The maximum zone-centre phonon frequency without LO shift, mean nearest-neighbour distance, shear modulus and minimum optical phonon frequency in this table belong to 14 crystals of space group Cmmm that contain oxygen and result from calculations with PET-MAD-S 1.6 in UPET 0.3.1.

```
crystal  max. phonon at Γ, no LO shift (cm⁻¹)  mean nearest-neighbour distance (Å)  shear modulus (GPa)  min. optical phonon at Γ (cm⁻¹)
BiSbO4                                    696                               2.0496                   56                             47.2
InWO4                                     867                               1.9760                   87                            101.8
TiSeO4                                    636                               1.9757                   71                           -418.1
IrWO4                                     730                               1.9675                   93                            103.3
RuWO4                                     718                               1.9561                   96                            128.2
GeSnO4                                    803                               1.9220                  119                            136.9
TiSO4                                     664                               1.9154                   83                           -598.8
MoTe2O9                                   936                               1.9004                  113                           -393.1
W2TeO9                                    961                               1.8989                  118                           -248.7
W2MoO9                                    924                               1.8960                  111                           -353.2
VGaO4                                     808                               1.8750                  110                           -380.3
ReMoO6                                    922                               1.8706                  108                            -95.5
ZrSiO4                                    862                               1.8450                  137                            146.4
SiGeO4                                    888                               1.8040                  180                            199.6
```

You can see a tendency for the shear modulus to be lower where the mean nearest-neighbour distance is larger. GeSnO4 does not fit this tendency: its mean nearest-neighbour distance is larger than that of ReMoO6 (1.9220 Å against 1.8706 Å), yet its shear modulus is higher, 119 GPa against 108 GPa. SiGeO4 has the highest shear modulus in the table, 180 GPa, and BiSbO4 has the lowest, 56 GPa.

The table reports imaginary phonon frequencies with a minus sign. When a mode has an imaginary frequency, the structure is not stable as given.